**Table of longitudinal speed of sound and estimated Vickers hardness for crystals that contain tin**

The following table covers 15 crystals that contain tin. Their longitudinal speed of sound and estimated Vickers hardness are not measured values but results of PET-OMat-S calculations that I carried out with UPET.

| crystal | longitudinal speed of sound (km/s) | estimated Vickers hardness (GPa) |
|---|---|---|
| Si3Sn3N8 (R3) | 7.3 | 12.2 |
| SiSn (R-3m) | 4.1 | 3.1 |
| Si5GeSn2 (Cmm2) | 5.6 | 6.2 |
| SiGeSn3 (Pm) | 4.0 | 4.1 |
| Si3Ge3Sn2 (Pm) | 4.9 | 5.6 |
| Si2Ge3Sn (Imm2) | 5.1 | 6.2 |
| SiGe4Sn3C8 (Fmm2) | 7.2 | 17.7 |
| Sn3N4 (P6_3/m) | 5.1 | 4.4 |
| Ge4SnC (P3m1) | 4.2 | 4.1 |
| Si3Ge2SnN8 (C2) | 8.4 | 15.8 |
| Si5Sn3 (Cmm2) | 5.2 | 5.4 |
| Si4GeSn (P3m1) | 6.0 | 6.9 |
| SiSn (C2/m) | 4.7 | 5.2 |
| Si8GeSnC2 (Cm) | 6.8 | 7.7 |
| Si4GeSn (P-1) | 6.1 | 7.1 |

Of the crystals in the table, Si3Ge2SnN8 has the highest longitudinal speed of sound (8.4 km/s) and SiGeSn3 the lowest (4.0 km/s). Crystals with a higher estimated Vickers hardness mostly have a higher longitudinal speed of sound as well. Compared with Sn3N4, Si3Ge3Sn2 has a higher estimated Vickers hardness, 5.6 GPa against 4.4 GPa. Its longitudinal speed of sound, however, is lower: 4.9 km/s for Si3Ge3Sn2 and 5.1 km/s for Sn3N4.